**Calculated densities of states near the Fermi level of crystals that contain silicon**

For 8 crystals that contain silicon, the densities of states near the Fermi level were calculated with PW91, using SIESTA. The results are given in the table below. All calculations use crystal structures that had previously been relaxed with PBE. The column of mean atomic mass requires no calculation, as it is determined by the formula.

| crystal | structure | DOS within 0.2 eV of the Fermi level (states/eV per atom) | mean atomic mass (u) |
|---|---|---|---|
| PdPtSi | I-4m2 | 0.4 | 110 |
| Zr2SiGe | P2_1/m | 0.3 | 71 |
| V6PdSi | Pm-3 | 1.7 | 55 |
| Ni2SiGe | P2_1 | 0.4 | 55 |
| ScNbSi2 | Pmc2_1 | 0.3 | 49 |
| CoNiSi4 | P4/mmm | 0.2 | 38 |
| TiSi | Pnma | 0.3 | 38 |
| Si2GeC | R3m | 0.1 | 35 |

Of all crystals listed, V6PdSi has the highest density of states near the Fermi level (1.7 states/eV per atom), while Si2GeC has the lowest (0.1 states/eV per atom). The table shows a tendency for the density of states near the Fermi level to be higher in crystals whose mean atomic mass is higher. An exception is found in PdPtSi and V6PdSi: although the mean atomic mass of PdPtSi is higher (110 u against 55 u), its density of states near the Fermi level is lower than that of V6PdSi (0.4 states/eV per atom against 1.7 states/eV per atom).